# Calculated density of states near the Fermi level, change in volume per atom and substitution energy of point defects in crystals that contain germanium

The following table gives the calculated density of states near the Fermi level, change in volume per atom and substitution energy for each of 8 point defects in crystals that contain germanium. All values were obtained with PBEsol in the unnamed plane-wave code.

| crystal | crystal structure | defect | DOS within 0.4 eV of the Fermi level (states/eV per atom) | change in volume (%) | substitution energy (eV) |
|---|---|---|---|---|---|
| Ti2Si3Ge | P2 | Bi-doped, cell of 36 atoms | 0.35 | 2.3 | 1.95 |
| NiPt3Si3Ge | Pm | In-doped, cell of 32 atoms | 0.27 | 1.8 | 0.59 |
| BaPdSiGe2 | I4mm | Sn-doped, cell of 25 atoms | 0.34 | 1.7 | 0.11 |
| Si4GeC3 | Pm | Ga-doped, cell of 32 atoms | 0.08 | 0.9 | -0.48 |
| Hf5Ge3 | P6_3/mcm | Al-doped, cell of 32 atoms | 0.49 | 0.4 | 1.04 |
| GeSb2Te4 | R-3m | Sn-doped, cell of 28 atoms | 0.41 | 0.3 | -0.38 |
| Ti4Co7Ge6 | Im-3m | As-doped, cell of 34 atoms | 0.81 | 0.0 | -0.09 |
| V3Ge | Pm-3n | As-doped, cell of 32 atoms | 1.23 | -0.2 | -0.54 |

A general tendency may be observed here: the higher the substitution energy, the larger, as a rule, the change in volume per atom. The tendency does not hold in every case. Compare Al-doped Hf5Ge3 and Sn-doped BaPdSiGe2: the former has the higher substitution energy (1.04 eV against 0.11 eV), but its change in volume per atom is smaller (0.4 % against 1.7 %). The highest substitution energy in the table belongs to Bi-doped Ti2Si3Ge (1.95 eV), the lowest to As-doped V3Ge (-0.54 eV).

The energies quoted are those of neutral defects, for atoms exchanged with the pure elements.